## Films that contain phosphorus: ionisation energy and minimum direct gap

This table covers 11 films that contain phosphorus. For each crystal it gives ionisation energy and minimum direct gap. The values come from PBEsol calculations run in SIESTA.

```
crystal	crystal structure	film	ionisation energy (eV)	minimum direct gap (eV)
AlP(10-10)	wurtzite	10.1 Å	5.6	1.835
AlGa2P3(100)	I-4m2	7.7 Å	5.4	1.745
In4As2PN(11-20)	R3m	4.1 Å	5.3	1.660
Ga2PN(11-20)	R3m	7.0 Å	5.3	1.071
GaP(110)	–	10 Å, P at the surface	5.2	1.623
InP(110)	zinc blende	6.2 Å	5.2	1.020
AgP2(001)	P2_1/c	14.2 Å	5.1	0.365
AlIn2P3(010)	Imm2	6.1 Å	5.1	0.876
Ga3AsP2(010)	Imm2	11.7 Å	5.1	1.605
Al4SbP3(11-20)	R3m	9.9 Å	4.9	0.647
LiZn2AgP2(110)	–	8 Å, Ag at the surface	4.4	0.552
```

The largest minimum direct gap in the table is that of AlP(10-10), 1.835 eV. The smallest is that of AgP2(001), 0.365 eV. As a rule, the minimum direct gap is larger in crystals whose ionisation energy is higher. Ga2PN(11-20) and GaP(110) are an example of an exception. Although the ionisation energy of Ga2PN(11-20) is higher, at 5.3 eV against 5.2 eV, its minimum direct gap is smaller, at 1.071 eV against 1.623 eV. The comparison of InP(110) with Ga3AsP2(010) gives another exception. InP(110) reaches the higher ionisation energy of the two, with 5.2 eV for InP(110) and 5.1 eV for Ga3AsP2(010). For minimum direct gap, the value of InP(110) is smaller, with 1.020 eV for InP(110) and 1.605 eV for Ga3AsP2(010).